### Calculated surface energy and mean nearest-neighbour distance of films that contain silicon

In the table, 11 films that contain silicon are given with their surface energy and mean nearest-neighbour distance, which were obtained from PET-OMat-S calculations in UPET 0.3.1.

| crystal | crystal structure | film | surface energy (J/m²) | mean nearest-neighbour distance (Å) |
|---|---|---|---|---|
| Co3NiSi2(010) | P2_1/m | 5.5 Å | 2.26 | 2.32 |
| CoRuSi2(001) | P2_1 | 13.7 Å | 1.93 | 2.34 |
| Si3SnC4(11-20) | P3m1 | 6.4 Å | 1.91 | 1.85 |
| CrSi2(0001) | P6_222 | 4.2 Å | 1.79 | 2.44 |
| VRuSi(110) | half-Heusler | 10.0 Å | 1.76 | 2.42 |
| Co2NiSi6(10-10) | P-3m1 | 13.1 Å | 1.73 | 2.30 |
| TiSiGe(001) | P2/c | 12.1 Å | 1.52 | 2.55 |
| SiO2(100) | rutile | 4.2 Å | 0.94 | 1.70 |
| Si5Pb(110) | C2/m | 7.8 Å | 0.91 | 2.43 |
| SiP2(001) | Pa-3 | 8.5 Å | 0.51 | 2.22 |
| Na6SiTe(11-20) | P-6m2 | 10.6 Å | 0.22 | 3.02 |

For Co3NiSi2(010), a surface energy of 2.26 J/m² is calculated, which is the highest in the table. The lowest surface energy is that of Na6SiTe(11-20), 0.22 J/m². Between mean nearest-neighbour distance and surface energy, no clear connection can be made out for these crystals.